A comparison of volume per atom and density across crystals that contain oxygen

Calculations with revPBE+D3 in VASP provide the volume per atom and density of 10 crystals that contain oxygen, which are set out in the table below.

```
crystal	structure	volume per atom (Å³)	density (g/cm³)
Al2O3	R-3	9.03	3.75
NiO	rock salt	9.32	6.65
MgO2	Pa-3	9.78	3.19
TiO2	C2/m	11.05	4.00
SnO2	rutile	12.49	6.68
Cu2O	Pn-3m	13.27	5.97
BaTiO3	P4mm	13.34	5.81
CdO	rock salt	13.90	7.67
WO3	P4/nmm	14.34	6.71
BiClO	P4/nmm	19.44	7.42
```

Of all the crystals listed, CdO shows the highest density (7.67 g/cm³), while the lowest density belongs to MgO2 (3.19 g/cm³). There is a general tendency for the volume per atom to increase along with the density: a higher density usually goes together with a larger volume per atom.

NiO runs against this tendency: its density of 6.65 g/cm³ is higher than that of TiO2 (4.00 g/cm³), yet its volume per atom, 9.32 Å³, is smaller than the 11.05 Å³ found for TiO2. For any crystal, the mean atomic mass divided by the volume per atom gives the density. Expressing the mass in u and the volume in Å³, a factor of 1.6605 converts this ratio to g/cm³. NiO and WO3 have nearly the same density, 6.65 g/cm³ and 6.71 g/cm³, yet their values of volume per atom differ clearly, at 9.32 Å³ and 14.34 Å³.